Volume per atom and density for crystals of three elements

Calculated values (r2SCAN+SOC, the unnamed code) of the volume per atom and density are tabulated for 16 crystals of three elements. The column of mean atomic mass was obtained from the formula alone.

```
crystal           volume per atom (Å³)  density (g/cm³)  mean atomic mass (u)
K4PbP2 (R-3m)                     37.6             2.68                  60.8
WSiGe (I4mm)                      14.2            11.07                  94.9
ZrHfN2 (R-3m)                     11.8            10.45                  74.4
Lu2BiN (P4/nmm)                   21.7            10.97                 143.2
HfNb5N6 (P-6m2)                   10.8             9.32                  60.6
VMoC (P2/m)                       11.6             7.55                  53.0
Ti2GaMo (P4/mmm)                  15.7             6.90                  65.4
B2PN (P3m1)                        8.8             3.14                  16.7
LaHfN2 (R-3m)                     14.3            10.03                  86.4
InAu2Bi (P-6m2)                   24.0            12.40                 179.4
BaCuGe3 (I4mm)                    21.2             6.56                  83.8
ScNbO4 (P2/c)                     11.6             4.80                  33.6
Nb2CN (Imm2)                      11.2             7.87                  53.0
InAg6Sn (P-6m2)                   18.6             9.84                 110.1
Cd4CuPt (P4/mmm)                  20.8             9.41                 118.0
Al3GaP4 (P-43m)                   20.5             2.78                  34.3
```

Crystals with a larger volume per atom mostly have a higher mean atomic mass as well. K4PbP2 and InAg6Sn run against this. K4PbP2 has the larger volume per atom (37.6 Å³ against 18.6 Å³), but its mean atomic mass, 60.8 u, is lower than the 110.1 u of InAg6Sn. Split by whether they contain niobium, the crystals give mean volumes per atom of 11.2 Å³ (3 crystals) and 18.5 Å³ (the rest). The largest volume per atom in the table is found for K4PbP2 (37.6 Å³), the smallest for B2PN (8.8 Å³).